### Table of minimum direct gap, formation energy and density for crystals that contain zinc

We have now calculated the minimum direct gap, formation energy and density for 11 crystals that contain zinc, using PBE in VASP 6.6.1, and the results are collected in the table.

```
crystal,minimum direct gap (eV),formation energy (eV/atom),density (g/cm³)
Zn2GaCuSe4 (I-42m),0.4,-0.590,5.20
Zn2P2O7 (C2/m),4.1,-1.967,4.10
ZnCdC2O6 (R-3),3.9,-1.407,4.55
MgZnO2 (I4_1/amd),2.8,-2.017,5.10
Zn3GeTeSe2S (Pm),1.3,-0.462,4.97
Zn2GeO3 (P3m1),1.0,-1.149,5.06
ZnGeCl6 (R-3),1.4,-0.772,3.21
Ba2ZnS3 (P-6),1.4,-1.364,3.32
Zn3Ge3P4Cl4 (Imm2),0.3,-0.181,3.58
Zn3CdTe4 (R3m),0.7,-0.448,5.45
ZnCd2Te3 (I-4m2),0.7,-0.448,5.49
```

Where the formation energy is higher, the minimum direct gap is usually smaller. The trend does not hold for Zn3CdTe4 compared with Zn2GaCuSe4. With -0.448 eV/atom against -0.590 eV/atom, Zn3CdTe4 has the higher formation energy, but its minimum direct gap of 0.7 eV is larger than that of Zn2GaCuSe4, which is 0.4 eV. The 4 crystals that contain oxygen have a mean formation energy of -1.635 eV/atom, compared with -0.609 eV/atom for the rest. Keep in mind that these results say nothing about whether every crystal here can actually be made. Some exist only on paper.